Table of volume per atom and formation energy for crystals of space group Cmcm

Below are the volume per atom and formation energy of 10 crystals of space group Cmcm. They were calculated, not measured. The method was PET-MAD-S 1.6+D3(BJ), and the program was UPET 0.3.1. Mean atomic masses come from the formulas alone. No calculation was needed for them.

<table>
<tr><th>crystal</th><th>mean atomic mass (u)</th><th>volume per atom (Å³)</th><th>formation energy (eV/atom)</th></tr>
<tr><td>LiC2N3</td><td>12.16</td><td>11.1</td><td>-0.189</td></tr>
<tr><td>AgBF4</td><td>32.45</td><td>13.1</td><td>-2.508</td></tr>
<tr><td>CuC2N3</td><td>21.60</td><td>13.2</td><td>0.284</td></tr>
<tr><td>AuC2N3</td><td>43.84</td><td>13.6</td><td>0.372</td></tr>
<tr><td>AgC2N3</td><td>28.99</td><td>13.6</td><td>0.330</td></tr>
<tr><td>RbBF4</td><td>28.71</td><td>17.5</td><td>-3.261</td></tr>
<tr><td>TiSe5</td><td>73.79</td><td>24.2</td><td>-0.656</td></tr>
<tr><td>K2AuP</td><td>76.53</td><td>26.9</td><td>-0.611</td></tr>
<tr><td>K2AgP</td><td>54.26</td><td>27.1</td><td>-0.464</td></tr>
<tr><td>ZrTe5</td><td>121.54</td><td>33.3</td><td>-0.588</td></tr>
</table>

No crystal in the table exceeds the formation energy of AuC2N3, which is 0.372 eV/atom. None falls below that of RbBF4, which is -3.261 eV/atom. A crystal's formation energy gives no clear hint of its volume per atom in this set. The formation energy increases at every step of the series CuC2N3 0.284 eV/atom, AgC2N3 0.330 eV/atom, AuC2N3 0.372 eV/atom. Only one element is replaced, each time by the next one down its group.